**Point defects in crystals that contain cadmium, calculated maximum gap near the Fermi level, distance to the site's neighbours and change in volume per atom**

Calculated values of maximum gap near the Fermi level, distance to the site's neighbours and change in volume per atom are given below for 8 point defects in crystals that contain cadmium. All calculations used PBEsol and were run in the unnamed code.

<table>
<tr><th>crystal</th><th>crystal structure</th><th>defect</th><th>max. gap near the Fermi level (eV)</th><th>mean distance to neighbours (Å)</th><th>change in volume (%)</th></tr>
<tr><td>Ga4CdO7</td><td>C2/c</td><td>Ni-doped, cell of 24 atoms</td><td>0.66</td><td>1.848</td><td>-0.2</td></tr>
<tr><td>CdSe</td><td>wurtzite</td><td>6.25% Zn</td><td>0.56</td><td>2.464</td><td>-1.4</td></tr>
<tr><td>CdGeP2</td><td>I-42d</td><td>S-doped, cell of 32 atoms</td><td>0.57</td><td>2.521</td><td>0.7</td></tr>
<tr><td>Mg2Cd2Te3Se</td><td>C2</td><td>Al-doped, cell of 32 atoms</td><td>1.33</td><td>2.651</td><td>0.0</td></tr>
<tr><td>CdS</td><td>rock salt</td><td>3.7% Lu</td><td>0.24</td><td>2.678</td><td>0.5</td></tr>
<tr><td>Cd2TeS</td><td>P3m1</td><td>11.1% Sb, +3% biaxial strain in the (0001) plane</td><td>0.21</td><td>2.771</td><td>1.0</td></tr>
<tr><td>Cd3Se2S</td><td>Cm</td><td>12.5% Br</td><td>0.63</td><td>2.851</td><td>2.5</td></tr>
<tr><td>MgZnCd2S4</td><td>Pm</td><td>25% Cl, −1.2% biaxial strain in the (001) plane</td><td>0.67</td><td>2.851</td><td>14.3</td></tr>
</table>

- A larger distance to the site's neighbours tends to go with a larger change in volume per atom, although not in every case.
- CdSe with 6.25% Zn and Ni-doped Ga4CdO7 are an exception: the distance to the site's neighbours of CdSe with 6.25% Zn is larger (2.464 Å against 1.848 Å), but its change in volume per atom of -1.4 % is smaller than that of Ni-doped Ga4CdO7 (-0.2 %).
- The largest change in volume per atom belongs to MgZnCd2S4 with 25% Cl (14.3 %) and the smallest to CdSe with 6.25% Zn (-1.4 %).